# Distance to the site's neighbours and density of states near the Fermi level in point defects in crystals that contain lead from calculations

For 12 point defects in crystals that contain lead, the distance to the site's neighbours and density of states near the Fermi level were calculated with LDA. The calculations were done in CP2K. The table shows the results.

```
crystal	crystal structure	defect	mean distance to neighbours (Å)	DOS within 0.4 eV of the Fermi level (states/eV per atom)
SiGe2Pb	R3m	Bi-doped, cell of 28 atoms	2.6855	0.2
Mg2Pb	antifluorite	12.5% Al	2.8242	0.2
Si3Pb3N8	C2	12.5% S	2.2321	0.2
Si3Sn2Pb3	P3m1	16.7% P	2.5820	0.2
SiGePbC	P3m1	25% Sb	2.5156	0.2
SiPb3C2	–	B-doped, sheet, cell of 24 atoms	2.2949	0.3
Ga4SiPb	R3m	6.25% Sn	2.9202	0.4
Ti2Pb2P3F3	Pmmm	C-doped, cell of 30 atoms	1.9617	0.4
NaPb3	Cu3Au type	8.33% In	3.3309	0.4
Ti4ZnPbN2	P-6m2	25% O	2.0666	0.6
PbO2	Pnma	Ga-doped, cell of 24 atoms	2.1304	0.6
Ti3Pb	P6_3/mmc	16.7% Mg, +1.2% biaxial strain in the (0001) plane	2.9318	1.3
```

In this table, the density of states near the Fermi level and the distance to the site's neighbours are not clearly related. NaPb3 with 8.33% In has a distance to the site's neighbours of 3.3309 Å. This is the largest distance to the site's neighbours in the table. C-doped Ti2Pb2P3F3 has the smallest distance to the site's neighbours, at 1.9617 Å.